Distance to the site's neighbours and substitution energy in lead-doped crystals

The distance to the site's neighbours and substitution energy of 16 lead-doped crystals were calculated with PET-OMat-S, using UPET 0.3.1, and are collected in the table.

| crystal | crystal structure | defect | mean distance to neighbours (Å) | substitution energy (eV) |
|---|---|---|---|---|
| Al5GaN6 | P31m | Pb-doped, cell of 36 atoms | 2.16 | 6.30 |
| In5As2P3 | Imm2 | Pb-doped, cell of 30 atoms | 2.73 | 1.06 |
| Al3Ga3PN5 | P3m1 | Pb-doped, cell of 36 atoms | 2.46 | 5.21 |
| Sc3In2N5 | C2/m | Pb-doped, cell of 30 atoms | 2.41 | 2.18 |
| Al3Ag | C2/m | Pb-doped, cell of 36 atoms | 3.03 | 1.08 |
| Mg2Hg | Pnma | Pb-doped, cell of 24 atoms | 3.13 | 0.54 |
| Cr2WP3 | P-6m2 | Pb-doped, cell of 24 atoms | 2.63 | 5.98 |
| ZnSnF6 | Pm | Pb-doped, cell of 32 atoms | 2.14 | 2.64 |
| YAgF4 | R-3m | Pb-doped, cell of 24 atoms | 2.52 | 7.77 |
| Al3GaO6 | R3 | Pb-doped, cell of 40 atoms | 2.27 | 8.03 |
| In5P3N2 | R3m | Pb-doped, cell of 30 atoms | 2.26 | 1.06 |
| Cu | fcc | Pb-doped, cell of 27 atoms | 2.68 | 1.43 |
| In | bcc | Pb-doped, cell of 32 atoms | 3.37 | 0.02 |
| In2Ge2O7 | C2/m | Pb-doped, cell of 33 atoms | 2.41 | 1.84 |
| SnSbPS6 | R3 | Pb-doped, cell of 36 atoms | 2.91 | -0.26 |
| Na3Sb | P6_3/mmc | Pb-doped, cell of 24 atoms | 3.45 | 0.93 |

In most cases, the substitution energy is lower where the distance to the site's neighbours is larger. Pb-doped Cr2WP3 and Pb-doped In5P3N2 run counter to this trend. The distance to the site's neighbours is 2.63 Å for Pb-doped Cr2WP3 and 2.26 Å for Pb-doped In5P3N2, whereas the substitution energy is 5.98 eV and 1.06 eV, so that the substitution energy of Pb-doped Cr2WP3 is higher despite its larger distance to the site's neighbours. Another exception is found in Pb-doped YAgF4 relative to Pb-doped ZnSnF6: the distance to the site's neighbours is larger for Pb-doped YAgF4 (2.52 Å versus 2.14 Å), whereas the substitution energy is higher for Pb-doped YAgF4 (7.77 eV versus 2.64 eV). The 4 crystals that contain nitrogen have a mean distance to the site's neighbours of 2.32 Å, the others one of 2.77 Å. With almost equal distance to the site's neighbours, 2.16 Å for Pb-doped Al5GaN6 and 2.14 Å for Pb-doped ZnSnF6, the two crystals still differ markedly in substitution energy, at 6.30 eV and 2.64 eV. The defects are neutral, and their energies refer to atoms exchanged with the pure elements.